Formation energy, density and mean nearest-neighbour distance of crystals of space group P-3m1

Calculated formation energy, density and mean nearest-neighbour distance of 9 crystals of space group P-3m1 are given below. Method: PBE+D3(BJ). Program: VASP.

| crystal | formation energy (eV/atom) | density (g/cm³) | mean nearest-neighbour distance (Å) |
|---|---|---|---|
| Nb2SeS3 | −1.0801 | 5.17 | 2.49 |
| In4PbTe7 | −0.2577 | 7.03 | 2.99 |
| TaMoSe4 | −0.7279 | 7.98 | 2.56 |
| Ti2Pt3Se10 | −0.6510 | 7.92 | 2.54 |
| Cu2Sb2Te5 | −0.0233 | 7.30 | 2.84 |
| Cu2Sb2Se5 | −0.1459 | 6.64 | 2.67 |
| Bi3Te2S | −0.2279 | 8.10 | 2.99 |
| Hf2Pt3Se8S2 | −0.8192 | 8.41 | 2.54 |
| Li2Ag4Se3 | −0.2690 | 6.69 | 2.65 |

In most cases, the higher the formation energy, the larger the mean nearest-neighbour distance. Compare Cu2Sb2Se5 and In4PbTe7: formation energy −0.1459 eV/atom against −0.2577 eV/atom, mean nearest-neighbour distance 2.67 Å against 2.99 Å. Here the higher formation energy comes with a mean nearest-neighbour distance that is smaller.